Calculated values of shear modulus and elastic constant C12 for a set of crystals that contain carbon

Each row below is one of 13 crystals that contain carbon, with its shear modulus and elastic constant C12 as calculated by MACE using MACE-MPA-0.

| crystal | shear modulus (GPa) | C12 (GPa) |
|---|---|---|
| ZnSe3C (R-3c) | 11.2 | 39.6 |
| GeSn2C (P-4m2) | 26.7 | 46.0 |
| Si3Sn2C3 (P3m1) | 34.7 | 66.7 |
| Zr4Al2CO (P-3m1) | 65.7 | 87.5 |
| Ti4AlCdC2 (P-6m2) | 70.8 | 94.3 |
| ScNbC2 (R-3m) | 144.4 | 103.2 |
| Hf8Al2C3N3 (P-3m1) | 119.2 | 107.5 |
| MoC (zinc blende) | 13.5 | 150.3 |
| Hf2TiC2N (I4mm) | 192.9 | 163.5 |
| Ta3RuC2 (P6_3/mmc) | 124.5 | 169.2 |
| Zr3Ta5C8 (R-3m) | 216.1 | 188.8 |
| TiNbPC (P4/mmm) | 115.0 | 228.2 |
| Ta2Nb3CN4 (P3m1) | 143.2 | 262.7 |

Looking at shear modulus and elastic constant C12 side by side, most crystals with a higher shear modulus also show a higher elastic constant C12. An example that goes the other way: the shear modulus of ScNbC2 (144.4 GPa) is higher than that of TiNbPC (115.0 GPa), and still ScNbC2 has a lower elastic constant C12, 103.2 GPa compared with 228.2 GPa. At the upper end of the shear modulus range is Zr3Ta5C8, with 216.1 GPa. At the lower end is ZnSe3C, with 11.2 GPa.

Keep in mind that these results say nothing about whether each crystal can be made. Some are known only from calculations.